Computed values for point defects in crystals that contain oxygen: outward shift of the neighbours and gap between filled and empty levels

Below, the outward shift of the neighbours and gap between filled and empty levels of 9 point defects in crystals that contain oxygen are shown. These values were obtained from PBEsol calculations in Quantum ESPRESSO.

| crystal | crystal structure | defect | mean outward shift of neighbours (Å) | gap between filled and empty levels (eV) |
|---|---|---|---|---|
| SiO2 | P1 | O vacancy (site 3 of 8), cell of 23 atoms | −0.2 | 5.1 |
| LaP3O9 | C222_1 | O vacancy (site 1 of 5), cell of 25 atoms | −0.3 | 4.7 |
| SiGeO4 | Pmmm | Ge-on-Si antisite (site 1 of 2), cell of 36 atoms | 0.1 | 2.9 |
| Hf2SiGeO8 | I-4 | Si-on-Hf antisite (site 1 of 2), cell of 24 atoms | −0.1 | 2.6 |
| ZnCdSn2O6 | R3 | Cd-on-Zn antisite, cell of 40 atoms | 0.1 | 1.3 |
| SiGeSn2O8 | Immm | Ge-on-Sn antisite, cell of 24 atoms | −0.1 | 1.2 |
| GeSn3O8 | Immm | O vacancy (site 3 of 3), cell of 23 atoms | 0.0 | 0.9 |
| BaTiO3 | R3m | O vacancy, cell of 34 atoms | 0.2 | 0.0 |
| Sr2HfSnO6 | I4/m | Sr vacancy, cell of 29 atoms | 0.1 | 0.0 |

Of all entries, the outward shift of the neighbours of the O vacancy in BaTiO3 is largest (0.2 Å). That of the O vacancy in LaP3O9 is smallest (−0.3 Å). In most cases, a larger outward shift of the neighbours goes with a smaller gap between filled and empty levels. Exceptions may occur. The Ge-on-Si antisite in SiGeO4 is an exception. Its outward shift of the neighbours is larger than that of the Ge-on-Sn antisite in SiGeSn2O8 (0.1 Å against −0.1 Å). Yet its gap between filled and empty levels, 2.9 eV, is larger than that of the Ge-on-Sn antisite in SiGeSn2O8, 1.2 eV. The same kind of deviation is also seen when the Cd-on-Zn antisite in ZnCdSn2O6 is compared with the O vacancy in GeSn3O8. A larger outward shift of the neighbours is computed for the Cd-on-Zn antisite in ZnCdSn2O6 (0.1 Å against 0.0 Å). Even so, a larger gap between filled and empty levels is computed for the Cd-on-Zn antisite in ZnCdSn2O6 (1.3 eV) than for the O vacancy in GeSn3O8 (0.9 eV).